### Oxygen-doped crystals that contain nitrogen and their substitution energy, change in volume per atom, distance to the site's neighbours and maximum gap near the Fermi level

The table lists 9 oxygen-doped crystals that contain nitrogen. For each crystal it gives the substitution energy, change in volume per atom, distance to the site's neighbours and maximum gap near the Fermi level. All values were calculated with PBE in the unnamed plane-wave code.

```
crystal,crystal structure,defect,substitution energy (eV),change in volume (%),mean distance to neighbours (Å),max. gap near the Fermi level (eV)
ScN,P6_3/mmc,"O-doped, cell of 32 atoms",-2.74,-0.277,2.23,0.644
YSc3InN5,R3m,"O-doped, cell of 40 atoms",-3.04,-0.239,2.33,0.564
Y2ScAlN4,R-3m,"O-doped, cell of 32 atoms",-3.12,-0.216,2.36,0.386
Sc4In3N7,C2/m,"O-doped, cell of 28 atoms",-2.42,0.132,2.35,1.454
ScInN2,P4/mmm,"O-doped, cell of 32 atoms",-2.60,0.277,2.37,0.258
AlN,wurtzite,"O-doped, cell of 48 atoms",0.16,0.865,1.97,3.727
Al5GaN6,Cm,"O-doped, cell of 36 atoms",-0.38,1.029,2.00,2.898
Si2GeN4,Imma,"O-doped, cell of 28 atoms",-0.85,1.123,2.04,1.741
Si3N4,P31c,"O-doped, cell of 28 atoms",0.77,1.405,1.92,2.567
```

Crystals with a larger maximum gap near the Fermi level mostly have a smaller distance to the site's neighbours. This is a tendency, not a strict rule. Compare O-doped Sc4In3N7 with O-doped ScN. The maximum gap near the Fermi level is larger for O-doped Sc4In3N7, at 1.454 eV against 0.644 eV. The distance to the site's neighbours of O-doped Sc4In3N7, 2.35 Å, is nevertheless larger than that of O-doped ScN, 2.23 Å. Among the crystals here, 5 contain scandium. For these, the distance to the site's neighbours averages 2.33 Å. For all others it averages 1.98 Å. O-doped ScInN2 has the largest distance to the site's neighbours in the table, at 2.37 Å. O-doped Si3N4 has the smallest, at 1.92 Å. All defects here carry no charge. The energies refer to exchange of atoms with the pure elements.